Computed band gap on the k-point mesh and maximum atomic spin moment for crystals of space group P-3

Calculations with PBE+U, run in VASP, provide the band gap on the k-point mesh and maximum atomic spin moment of the 16 crystals of space group P-3 below. Zero stands for any gap under 0.1 eV.

| crystal | gap on the k-point mesh (eV) | max. spin moment of an atom (μB) |
|---|---|---|
| NaV6Cu2O12 | 0.0 | 1.7 |
| Na14Ni2O9 | 1.4 | 1.8 |
| Li4V5O12 | 0.0 | 1.8 |
| CaNi2P2O8 | 4.1 | 1.8 |
| Na2CrF6 | 1.8 | 2.0 |
| Na4Cr5O12 | 0.0 | 2.5 |
| K14Co2O9 | 1.0 | 2.6 |
| Li3Cr2CuF12 | 0.2 | 2.7 |
| Li2Cr6AgO12 | 0.0 | 2.7 |
| SrCr2Ge2O8 | 2.1 | 2.9 |
| NaLi3Mn2F12 | 3.1 | 3.0 |
| Li3Mn2AgF12 | 1.1 | 3.0 |
| KLi2Mn6O12 | 0.0 | 3.7 |
| Li2Mn6HgO12 | 0.0 | 3.7 |
| Na8Fe2Ag6O9 | 0.0 | 4.2 |
| SrMn2P2O8 | 3.9 | 4.6 |

The maximum atomic spin moment ranges from 1.7 μB for NaV6Cu2O12 to 4.6 μB for SrMn2P2O8. No clear pattern connects the band gaps on the k-point mesh in this table with the maximum atomic spin moments.